## Table of maximum atomic orbital moment, maximum atomic spin moment and density of states near the Fermi level: crystals of two elements

The maximum atomic orbital moment, maximum atomic spin moment and density of states near the Fermi level of 15 crystals of two elements were computed in VASP 6.6.1 at the PBEsol+SOC level and are listed here. The geometries used here were relaxed with PBEsol in an earlier step. The mean atomic mass comes from the chemical formula, not from the calculations.

```
crystal             mean atomic mass (u)  max. orbital moment of an atom (μB)  max. spin moment of an atom (μB)  DOS within 0.2 eV of the Fermi level (states/eV per atom)
MnS (wurtzite)                     43.50                                 0.00                             4.279                                                      0.478
Fe2Si (P-3m1)                      46.59                                 0.04                             2.521                                                      0.586
MnRu (CsCl type)                   78.00                                 0.03                             2.902                                                      0.648
FePt (P4/mmm)                     125.46                                 0.06                             2.834                                                      0.678
MnSn2 (P4/mmm)                     97.45                                 0.04                             2.919                                                      0.701
FeNi3 (Cu3Au type)                 57.98                                 0.06                             2.847                                                      0.781
MnCo (CsCl type)                   56.94                                 0.04                             2.730                                                      0.897
YFe2 (cubic Laves)                 66.87                                 0.04                             1.694                                                      0.944
Al3Fe5 (Cmmm)                      45.02                                 0.04                             2.006                                                      0.972
FeCu (P4/mmm)                      59.70                                 0.05                             2.436                                                      0.994
InCo2 (C2/m)                       77.56                                 0.08                             1.578                                                      1.086
Co4Ni (C2/m)                       58.89                                 0.07                             1.605                                                      1.109
MnFe (CsCl type)                   55.39                                 0.03                             1.623                                                      1.142
CoPt3 (Cu3Au type)                161.04                                 0.06                             1.845                                                      1.383
VCo2 (Immm)                        56.27                                 0.04                             0.769                                                      1.431
```

Crystals with a larger maximum atomic spin moment mostly have a lower density of states near the Fermi level. The tendency fails for MnSn2 and Fe2Si. Although MnSn2 has the larger maximum atomic spin moment, 2.919 μB against 2.521 μB, its density of states near the Fermi level of 0.701 states/eV per atom is higher than the 0.586 states/eV per atom of Fe2Si. A mean density of states near the Fermi level of 1.181 states/eV per atom holds for the 5 crystals that contain cobalt. The remaining ones average 0.792 states/eV per atom.